Calculated values of mean nearest-neighbour distance and density are given for 7 crystals of two elements. All calculations were carried out in UPET 0.3.1 at the PET-OMat-S level.

| crystal | structure | mean nearest-neighbour distance (Å) | density (g/cm³) |
|---|---|---|---|
| ScHf | Cmmm | 3.105 | 8.0 |
| InMo | CsCl type | 2.868 | 9.6 |
| RhRu | P4/mmm | 2.688 | 12.2 |
| Zn5Ga | R32 | 2.634 | 6.7 |
| SiGe | Pbcm | 2.396 | 3.8 |
| MnF2 | rutile | 2.148 | 3.7 |
| SiC3 | Cc | 1.661 | 3.6 |

For most crystals in the table, a higher density is accompanied by a larger mean nearest-neighbour distance. An exception to this tendency is RhRu: its density is higher than that of ScHf (12.2 g/cm³ against 8.0 g/cm³), yet its mean nearest-neighbour distance is smaller (2.688 Å against 3.105 Å). The density ranges from 3.6 g/cm³ for SiC3 to 12.2 g/cm³ for RhRu.